The table below lists the formation energy and degree of spin polarisation near the Fermi level of 9 crystals that contain iron, as calculated with PBE in VASP 6.6.1.

```
crystal             structure  formation energy (eV/atom)  degree of spin polarisation (%)
NdFeO3       cubic perovskite                       −2.27                             57.1
AlFe3              Cu3Au type                       −0.20                             40.1
MnFe4Ni3Pt2              P4mm                       −0.09                             49.7
Fe2CoNi5                 Pmmm                       −0.08                             53.7
FePd4                    R-3m                       −0.04                             26.4
Mn3Fe3Pt2               P-4m2                       −0.01                             18.1
Fe4Ni3                   C2/m                        0.02                             55.1
MnFe2Co                  Imm2                        0.05                             31.9
FeHI                 P6_3/mmc                        0.28                             77.0
```

The degree of spin polarisation near the Fermi level ranges from 18.1 % for Mn3Fe3Pt2 to 77.0 % for FeHI. Comparing the degree of spin polarisation near the Fermi level with the formation energy across the table reveals no evident trend. A mean degree of spin polarisation near the Fermi level of 33.2 % is found for the 3 entries that contain manganese, compared with 51.6 % for the rest of the table.